Calculation setup: PBE+D3(BJ), code VASP. The table gives electron affinity and band gap for 9 films with (001) faces. Before these calculations, all crystal structures were relaxed with PBEsol.

```
crystal       crystal structure              film  electron affinity (eV)  band gap (eV)
KCl(001)              rock salt            12.4 Å                    1.17            5.1
SiO2(001)              P4_32_12             5.3 Å                    4.62            3.3
SiGeO4(001)                  C2             6.3 Å                    5.20            2.9
SrMgO2(001)                Pnma            16.3 Å                    2.61            2.9
Ba2PbO4(001)             I4/mmm            13.3 Å                    2.42            1.6
Na3AlP2(001)               Ibam             9.0 Å                    2.91            1.0
SnO2(001)                rutile             4.8 Å                    5.66            0.5
Ge(001)                 diamond  21.3 Å, H-capped                    3.88            0.5
Ca3AsN(001)                Pnma            13.3 Å                    1.52            0.5
```

Electron affinity ranges from 1.17 eV for KCl(001) to 5.66 eV for SnO2(001). There is no discernible trend of electron affinity with band gap among these entries. 5 of the crystals contain oxygen. Their mean electron affinity is 4.10 eV, compared with 2.37 eV for the rest.